For 12 iron-doped crystals that contain silicon I calculated substitution energy, change in volume per atom and density of states near the Fermi level with PBEsol. The runs were done in the unnamed plane-wave code, and the results are in the table.

| crystal | crystal structure | defect | substitution energy (eV) | change in volume (%) | DOS within 0.4 eV of the Fermi level (states/eV per atom) |
|---|---|---|---|---|---|
| Si2Ge3Sn | P3m1 | Fe-doped, cell of 24 atoms | 1.179 | -4.02 | 0.26 |
| TiCoSi | P-62m | Fe-doped, cell of 27 atoms | 0.189 | 0.06 | 0.69 |
| Ni3PdSi4 | Pm | Fe-doped, cell of 32 atoms | 0.070 | -0.13 | 0.30 |
| PdPt3Si4 | Pm | Fe-doped, cell of 32 atoms | 0.056 | -1.53 | 0.26 |
| Co2Si | Pnma | Fe-doped, cell of 24 atoms | 0.304 | 0.01 | 1.02 |
| AlCo2Si2 | P-3m1 | Fe-doped, cell of 45 atoms | 0.474 | 0.08 | 0.38 |
| Co3Si | P6_3/mmc | Fe-doped, cell of 24 atoms | 0.084 | 0.42 | 1.30 |
| Rh3Si2 | P-3m1 | Fe-doped, cell of 30 atoms | 1.173 | -0.74 | 0.28 |
| BaPtSi3 | I4mm | Fe-doped, cell of 25 atoms | 1.869 | -1.48 | 0.35 |
| NiPdSi2 | Pmn2_1 | Fe-doped, cell of 32 atoms | -0.229 | -1.56 | 0.28 |
| Mn5Si3 | P6_3/mcm | Fe-doped, cell of 32 atoms | 0.064 | -0.13 | 1.16 |
| Ta2Si | I4/mcm | Fe-doped, cell of 24 atoms | 0.621 | -0.37 | 0.59 |

For the 4 entries that contain cobalt, the average density of states near the Fermi level comes to 0.85 states/eV per atom, and for the remainder to 0.43 states/eV per atom. Sorting by change in volume per atom roughly sorts by density of states near the Fermi level as well, with a larger change in volume per atom usually meaning a higher density of states near the Fermi level. Fe-doped AlCo2Si2 goes against this: its change in volume per atom is larger than that of Fe-doped Mn5Si3 (0.08 % against -0.13 %), yet its density of states near the Fermi level is lower (0.38 states/eV per atom against 1.16 states/eV per atom).